Table of formation energy and density of states near the Fermi level for crystals that contain palladium

Listed below are 7 crystals that contain palladium with their formation energy and density of states near the Fermi level, as obtained from PBE calculations in VASP. Mean atomic mass: obtained from the formula, not computed.

| crystal | mean atomic mass (u) | formation energy (eV/atom) | DOS within 0.2 eV of the Fermi level (states/eV per atom) |
|---|---|---|---|
| Ag4Pd (Ccce) | 108 | 0.2072 | 0.29 |
| CoPdSiGe (Pm) | 67 | -0.3682 | 0.37 |
| Au5Pd3 (I4/mmm) | 163 | -0.0816 | 0.44 |
| BaPd2BiSb (Pmm2) | 136 | -0.7049 | 0.55 |
| Ti3Pd5 (P4/mmm) | 84 | -0.6086 | 0.73 |
| TaPdGe (P-62m) | 120 | -0.3207 | 0.82 |
| MnFeCo3Pd3 (P4mm) | 76 | -0.0431 | 0.94 |

Sorting the entries by formation energy does not bring the density of states near the Fermi level into any clear order. Ag4Pd has the lowest density of states near the Fermi level in the table, at 0.29 states/eV per atom. The highest density of states near the Fermi level, 0.94 states/eV per atom, is found for MnFeCo3Pd3.